For 10 crystals of space group R3m, the table shows the band gaps. These were obtained from r2SCAN+rVV10 calculations in VASP 6.6.1. The structures used here come from an earlier relaxation with PBEsol. The mean atomic mass follows directly from the formula. No calculation is needed for it.

| crystal | mean atomic mass (u) | band gap (eV) |
|---|---|---|
| AlBN2 | 16.5 | 3.65 |
| AlBP2 | 24.9 | 0.68 |
| Ca3SbPO8 | 30.8 | 3.93 |
| HfSi3C4 | 38.8 | 1.54 |
| AlBAs2 | 46.9 | 0.68 |
| Si3Ge2Sn2C3 | 50.3 | 0.00 |
| Mg4SiPb | 55.4 | 0.00 |
| In2Pd3PCl | 87.9 | 0.00 |
| CdRuAs2 | 90.8 | 0.00 |
| Tl3SbTe3 | 159.7 | 0.44 |

As a tendency, the mean atomic mass is lower in crystals whose band gap is larger. This does not hold for every pair. Tl3SbTe3 and Si3Ge2Sn2C3 go against this tendency. The band gap of Tl3SbTe3 is larger, 0.44 eV against 0.00 eV. Yet its mean atomic mass is higher, 159.7 u against 50.3 u.